Scope: 19 point defects in crystals that contain gallium. Quantities: change in volume per atom and distance to the site's neighbours. Method: MACE-MPA-0+D3(BJ), run in MACE.

```
crystal      crystal structure                                                              defect  change in volume (%)  mean distance to neighbours (Å)
Ga3In2As4P                 R3m                                          Si-doped, cell of 30 atoms                -0.717                           2.4134
Ga4SeS3                     Cm                                          Zn-doped, cell of 32 atoms                 0.600                           2.4344
GaTe                     P-6m2                                          Pb-doped, cell of 32 atoms                 1.567                           2.8198
GaIn3TeSe3                P3m1                                          Ge-doped, cell of 32 atoms                -1.119                           2.6845
Ga3InTe4                  P3m1                      25% Cl, +2% biaxial strain in the (0001) plane                -2.759                           2.5603
GaInN2                    R-3m                                          Sc-doped, cell of 28 atoms                -0.828                           2.2644
GaSe                     P-6m2  Zn-doped, +1% biaxial strain in the (0001) plane, cell of 32 atoms                 0.075                           2.4678
Al4GaSb2As3               Imm2                                          Si-doped, cell of 30 atoms                -0.780                           2.4617
Ga4TeSe3                  P3m1                                          Br-doped, cell of 32 atoms                -0.784                           2.5812
AlGaIn2P4                   Pm                                                            6.25% Si                 0.485                           2.4882
Al2Ga3InP6                Pmm2                                                             8.33% S                -0.198                           2.4439
ScAlGa2N4                P-42m                                          Ge-doped, cell of 32 atoms                -0.254                           1.8947
Ga2Se3                  I4_1md                                          Sb-doped, cell of 40 atoms                 0.875                           2.6772
Ga4Sb2AsP                   Pm                                          Se-doped, cell of 32 atoms                 1.262                           2.5933
AlGaIn2O6                   R3                                          Hg-doped, cell of 40 atoms                 3.826                           2.3255
Al3Ga2InN6                P3m1                                                            11.1% Mg                 0.619                           2.0810
GaN                   wurtzite                                                            5.56% Si                -1.381                           1.7872
AlGaBiAs            I2_12_12_1                     12.5% Si, +2% biaxial strain in the (001) plane                -0.344                           2.5760
Al5Ga3N8                  P3m1                                                            16.7% Pb                 3.130                           2.2591
```

Of all entries, Pb-doped GaTe has the largest distance to the site's neighbours (2.8198 Å). The smallest belongs to GaN with 5.56% Si (1.7872 Å). In this table, the change in volume per atom and the distance to the site's neighbours show no clear relation.